This table gathers calculated values of the minimum direct gap and mean nearest-neighbour distance for 11 sheets that contain selenium. All of them come from PBEsol calculations run in CP2K 2026.2.

| crystal | minimum direct gap (eV) | mean nearest-neighbour distance (Å) |
|---|---|---|
| GaSe | 2.10 | 2.46 |
| Al2TeSe | 1.82 | 2.57 |
| GaInSe2 | 1.54 | 2.57 |
| HfSe2 | 1.46 | 2.67 |
| Bi6Te6Se2S | 1.27 | 3.01 |
| Zr3Se4S2 | 1.21 | 2.61 |
| Sn3Se4S2 | 1.20 | 2.67 |
| Bi2Te2Se | 1.18 | 3.07 |
| Sn2SeS3 | 1.09 | 2.63 |
| GeBi2Te2Se2 | 0.93 | 2.92 |
| Sb6Te6Se2S | 0.87 | 2.94 |

For most pairs of crystals in the table, the one whose mean nearest-neighbour distance is larger has the smaller minimum direct gap. The tendency does not hold for Bi6Te6Se2S and Sn2SeS3. Here the crystal with the larger mean nearest-neighbour distance is Bi6Te6Se2S (3.01 Å against 2.63 Å), but the minimum direct gap of Bi6Te6Se2S (1.27 eV) is larger than that of Sn2SeS3 (1.09 eV). Another case that does not follow the tendency involves HfSe2 and Zr3Se4S2. The mean nearest-neighbour distance of HfSe2 is larger (2.67 Å against 2.61 Å), but its minimum direct gap of 1.46 eV is larger than that of Zr3Se4S2, which is 1.21 eV. Looking at the mean nearest-neighbour distance column, Bi2Te2Se stands at the top with 3.07 Å, whereas GaSe, at 2.46 Å, has the smallest mean nearest-neighbour distance of the table.